For 10 crystals that contain ruthenium, the maximum atomic spin moments given below were obtained from RPBE calculations carried out in SIESTA. The crystal structures used here had previously been relaxed with PBEsol. Of the quantities in the table, the mean atomic mass alone is fixed by the formula and is not a calculated result.

| crystal | structure | mean atomic mass (u) | max. spin moment of an atom (μB) |
|---|---|---|---|
| Co2RhRu | R-3m | 80.5 | 1.41 |
| RuSnPb2O6 | I4/m | 73.0 | 1.26 |
| RuPbO3 | I4/mcm | 71.3 | 0.84 |
| AlRuBi2O6 | R-3 | 64.2 | 0.70 |
| SrRu2PbO6 | I-42m | 59.3 | 1.00 |
| Sr2RuBiO6 | Fm-3m | 58.1 | 1.93 |
| MnAl4NiRu2 | Cmmm | 53.0 | 2.15 |
| SrRuO3 | I4/mcm | 47.3 | 1.09 |
| SrRuO3 | cubic perovskite | 47.3 | 1.03 |
| Sr2NbRuO6 | I4/m | 46.5 | 0.75 |

The largest maximum atomic spin moment in the table belongs to MnAl4NiRu2 (2.15 μB), the smallest maximum atomic spin moment to AlRuBi2O6 (0.70 μB). A comparison of the maximum atomic spin moment and mean atomic mass columns reveals no consistent trend.